### Calculated distance to the site's neighbours and maximum atomic spin moment of tin-doped crystals

Calculations with r2SCAN in VASP gave distance to the site's neighbours and maximum atomic spin moment for 9 tin-doped crystals. The results are listed below.

```
crystal,crystal structure,defect,mean distance to neighbours (Å),max. spin moment of an atom (μB)
Na3Sb,P6_3/mmc,"Sn-doped, cell of 24 atoms",3.31,0.232
Ga2TeS2,I4_1md,"Sn-doped, cell of 30 atoms",2.68,0.248
Na3BiO4,P2/c,"Sn-doped, cell of 32 atoms",2.09,0.408
Co3Si,P6_3/mmc,"Sn-doped, cell of 24 atoms",2.58,1.461
Co,fcc,"Sn-doped, cell of 27 atoms",2.59,1.935
Mn2Sb,P4/nmm,"Sn-doped, cell of 24 atoms",2.82,3.968
AlFeBi2O6,R3,"Sn-doped, cell of 40 atoms",2.17,4.085
Ba2NbFeO6,Fm-3m,"Sn-doped, cell of 40 atoms",2.09,4.118
VMnCuO4,Cmcm,"Sn-doped, cell of 28 atoms",1.96,4.424
```

Sn-doped Na3Sb has the largest distance to the site's neighbours in the table, 3.31 Å. The smallest distance to the site's neighbours belongs to Sn-doped VMnCuO4, with 1.96 Å. Sorted by distance to the site's neighbours, the crystals show a mostly falling maximum atomic spin moment. A crystal with a larger distance to the site's neighbours usually has a smaller maximum atomic spin moment. Sn-doped Mn2Sb and Sn-doped Na3BiO4 break the trend. The distance to the site's neighbours is larger for Sn-doped Mn2Sb (2.82 Å) than for Sn-doped Na3BiO4 (2.09 Å). The maximum atomic spin moment is larger for Sn-doped Mn2Sb (3.968 μB) than for Sn-doped Na3BiO4 (0.408 μB). Of the crystals in the table, 4 contain oxygen. Mean distance to the site's neighbours of this group: 2.08 Å. Mean distance to the site's neighbours of the others: 2.80 Å.